Calculated volume per atom, formation energy and density of states near the Fermi level of crystals of three elements

Below are the volume per atom, formation energy and density of states near the Fermi level of 8 crystals of three elements. The values are results of PBEsol calculations carried out with SIESTA. The mean atomic mass given in the table is obtained from the formula, not from the calculations.

```
crystal	structure	volume per atom (Å³)	formation energy (eV/atom)	DOS within 0.2 eV of the Fermi level (states/eV per atom)	mean atomic mass (u)
Ca2Sn3Pb3	P-4m2	27.728	-0.434	0.358	132
AgAu3Pb4	R3m	23.391	0.046	0.396	191
Co3Ag3Sn2	Pmm2	15.447	0.277	1.153	92
CaCu2P2	I4/mmm	15.225	-0.629	0.319	46
BeGaPt2	Heusler	13.184	-0.576	0.453	117
ZrTiH2	Pmmm	11.227	-0.505	0.575	35
NbVO4	Cmmm	10.788	-2.656	0.577	35
TiNbC2	P4/mmm	10.575	-0.850	0.317	41
```

There is a tendency for the mean atomic mass to be higher in crystals whose volume per atom is larger. One exception is ZrTiH2. Its volume per atom is larger than that of TiNbC2 (11.227 Å³ against 10.575 Å³), but its mean atomic mass, 35 u, is lower than that of TiNbC2, 41 u. With 27.728 Å³, Ca2Sn3Pb3 has the largest volume per atom in the table, while TiNbC2 has the smallest, 10.575 Å³.